### Density, lattice parameter a and minimum optical phonon frequency in a set of crystals of space group Pmmm that contain tin

Listed below are 12 crystals of space group Pmmm that contain tin together with their density, lattice parameter a and minimum optical phonon frequency, each obtained from an r2SCAN calculation in the unnamed plane-wave code.

| crystal | density (g/cm³) | a (Å) | min. optical phonon at Γ (cm⁻¹) |
|---|---|---|---|
| Ge3SnO8 | 6.413 | 2.957 | 112 |
| NiCuPdSn | 10.172 | 3.764 | 112 |
| SiGe2SnO8 | 6.010 | 2.906 | 112 |
| GeSnO4 | 6.566 | 3.043 | 92 |
| GeSn3O8 | 6.747 | 3.126 | 90 |
| NiCuPd4Sn2 | 10.789 | 3.894 | 84 |
| CoCuAgSn | 9.818 | 3.502 | 74 |
| ZrHfSn2O8 | 7.072 | 3.215 | 68 |
| Cu2AuPd6Sn3 | 11.510 | 3.871 | 52 |
| AlCuSnAs2 | 5.296 | 3.715 | -41 |
| BaSrHfSnO6 | 7.335 | 4.134 | -46 |
| SnPb3Se2S2 | 7.235 | 4.277 | -98 |

As a rule, though not without exceptions, the crystals with a higher minimum optical phonon frequency are those with a smaller lattice parameter a. NiCuPdSn and GeSn3O8 illustrate an exception: the minimum optical phonon frequency of NiCuPdSn (112 cm⁻¹) is higher than that of GeSn3O8 (90 cm⁻¹), but the lattice parameter a of NiCuPdSn (3.764 Å) is larger than that of GeSn3O8 (3.126 Å). Splitting the table, the 4 entries that contain germanium average 3.008 Å in lattice parameter a, compared with 3.796 Å for the others. The largest lattice parameter a in the table belongs to SnPb3Se2S2 (4.277 Å). The smallest lattice parameter a belongs to SiGe2SnO8 (2.906 Å). By convention, imaginary phonon frequencies are reported here as negative numbers. Their presence indicates that the structure is unstable in the form considered. It should be borne in mind that some of these crystals exist only on paper, as calculations such as these cannot establish whether each can be made.